## Band gaps of crystals of space group I-4m2 that contain arsenic

The table gives calculated band gaps for 10 crystals of space group I-4m2 that contain arsenic. The calculations were done in VASP 6.6.1 at the HSE06 level. The structures we used were relaxed beforehand with a different method, PBE. We did not need any calculation for the mean atomic mass, because it comes straight from the formula.

<table>
<tr><th>crystal</th><th>band gap (eV)</th><th>mean atomic mass (u)</th></tr>
<tr><td>Al3AsP2</td><td>2.21</td><td>36.3</td></tr>
<tr><td>Al5As4P</td><td>2.17</td><td>46.6</td></tr>
<tr><td>Al3As2P</td><td>2.16</td><td>43.6</td></tr>
<tr><td>Ga3AsP2</td><td>2.00</td><td>57.7</td></tr>
<tr><td>AlGa2As2P</td><td>1.98</td><td>57.9</td></tr>
<tr><td>Ga3As2P</td><td>1.48</td><td>65.0</td></tr>
<tr><td>Ga3SbAs2</td><td>0.57</td><td>80.1</td></tr>
<tr><td>In3As2P</td><td>0.47</td><td>87.5</td></tr>
<tr><td>In5As4P</td><td>0.30</td><td>90.5</td></tr>
<tr><td>Ga3BiAs2</td><td>0.00</td><td>94.7</td></tr>
</table>

Crystals with a larger band gap mostly have a lower mean atomic mass. Al5As4P and Al3As2P depart from this pattern. The band gap is larger for Al5As4P (2.17 eV) than for Al3As2P (2.16 eV), yet the mean atomic mass of Al5As4P, at 46.6 u, is higher than the 43.6 u found for Al3As2P.

On average, the band gap is 2.13 eV for the 4 crystals that contain aluminium and 0.80 eV for the rest. The band gap falls steadily along Al3As2P 2.16 eV, Ga3As2P 1.48 eV, In3As2P 0.47 eV, where one element moves down its group of the periodic table. The band gap ranges from 0.00 eV for Ga3BiAs2 up to 2.21 eV for Al3AsP2.